### Mean nearest-neighbour distance, Debye temperature and Poisson's ratio of crystals that contain nickel

The following table gives mean nearest-neighbour distance, Debye temperature and Poisson's ratio for 11 crystals that contain nickel, as calculated by LAMMPS 22 Jul 2025 at the EAM level.

```
crystal	structure	mean nearest-neighbour distance (Å)	elastic Debye temperature (K)	Poisson's ratio
Al3CoNi	R3m	2.4901	489.48	0.2896
FeNi6Pt	Pmm2	2.4638	359.94	0.3380
CoNi3Pd4	R3m	2.5997	322.18	0.3527
Co5NiPt2	Immm	2.5516	309.01	0.3644
CoNi2PdPt	Pc	2.5518	307.87	0.3626
Co5Ni2Pt3	P3m1	2.5188	302.65	0.3602
Fe2NiPt	Cmmm	2.5451	288.77	0.3691
Co2NiPt5	I4/mmm	2.6576	283.76	0.3696
Fe2Ni3Pt3	Pmm2	2.5016	265.80	0.3800
Ta8NiPt3	P422	2.6459	234.55	0.3615
NiPt3W	Cm	2.6662	214.69	0.4088
```

The data show a general tendency for Poisson's ratio to fall as Debye temperature rises. Fe2NiPt departs from the tendency relative to Ta8NiPt3: Debye temperature 288.77 K against 234.55 K, Poisson's ratio 0.3691 against 0.3615. Its Poisson's ratio is thus higher although its Debye temperature is higher. Of all entries, NiPt3W has the highest Poisson's ratio, at 0.4088, and Al3CoNi the lowest, at 0.2896.